## Bulk modulus, elastic constant C44 and mean nearest-neighbour distance in a set of crystals of space group R3m

Listed here are 12 crystals of space group R3m together with their bulk modulus, elastic constant C44 and mean nearest-neighbour distance. The values come from SevenNet-0 calculations run in SevenNet 0.13.0.

| crystal | bulk modulus (GPa) | C44 (GPa) | mean nearest-neighbour distance (Å) |
|---|---|---|---|
| B8AsP3N4 | 251.92 | 89 | 1.678 |
| TaSi7C8 | 204.72 | 87 | 1.901 |
| TiTaSiC | 184.39 | 83 | 2.276 |
| Si8Ge5C | 75.97 | 36 | 2.307 |
| Sc2Al2GeC2 | 104.88 | 31 | 2.198 |
| LiMg2Co3O8 | 92.19 | 31 | 1.918 |
| ScInCdO4 | 134.71 | 26 | 2.136 |
| BaTiO2 | 68.04 | 21 | 2.084 |
| Sc2Cd3O6 | 120.13 | 20 | 2.162 |
| Sr2ClF3 | 42.17 | 16 | 2.535 |
| CoNi2RuSi8 | 159.36 | 16 | 2.331 |
| Si4GeSn2 | 59.27 | 13 | 2.464 |

As a rule, the elastic constant C44 is higher where the bulk modulus is higher, though the trend is not strict. For CoNi2RuSi8 and Si8Ge5C, the relation is reversed. The bulk modulus of CoNi2RuSi8 is higher (159.36 GPa against 75.97 GPa), but its elastic constant C44 is lower (16 GPa against 36 GPa). The highest bulk modulus in the table belongs to B8AsP3N4, at 251.92 GPa, and the lowest to Sr2ClF3, at 42.17 GPa.